**Results for crystals of two elements: electron–phonon coupling constant, volume per atom and basal-plane phonon-limited resistivity at 300 K**

Calculations with r2SCAN, carried out in the unnamed code, provided the electron–phonon coupling constant, volume per atom and basal-plane phonon-limited resistivity at 300 K of the 13 crystals of two elements given in the table.

```
crystal  structure  electron–phonon coupling λ  volume per atom (Å³)  basal-plane phonon-limited resistivity at 300 K (μΩ cm)
AlCu3       P4/mmm                       0.287                 12.08                                                     4.13
IrRu        P4/nmm                       0.593                 13.86                                                     7.57
Ir3Mo        P-6m2                       0.501                 14.48                                                    12.88
InCu2       P4/nmm                       0.400                 15.50                                                     5.18
WMo3        P4/mmm                       0.371                 15.69                                                     6.31
HfSi2       P6_422                       0.437                 16.01                                                    15.25
Al3Ag        P-3m1                       0.427                 16.26                                                     5.43
Ag3Pd       I4/mmm                       0.089                 16.60                                                     1.82
LaZn5       P6/mmm                       0.546                 17.85                                                    37.77
Al2Mo       P4/mmm                       0.276                 18.96                                                    16.57
PdSb     NiAs type                       0.531                 20.62                                                    14.08
TaSb2       I4/mcm                       0.613                 22.07                                                    46.82
LaTe     NiAs type                       0.283                 35.06                                                    58.94
```

In general, a larger volume per atom is accompanied by a higher basal-plane phonon-limited resistivity at 300 K. An exception to this trend is Ag3Pd: its volume per atom is larger than that of IrRu (16.60 Å³ vs 13.86 Å³), yet its basal-plane phonon-limited resistivity at 300 K is lower (1.82 μΩ cm vs 7.57 μΩ cm). Of the crystals listed, LaTe has the largest volume per atom (35.06 Å³) and AlCu3 the smallest volume per atom (12.08 Å³).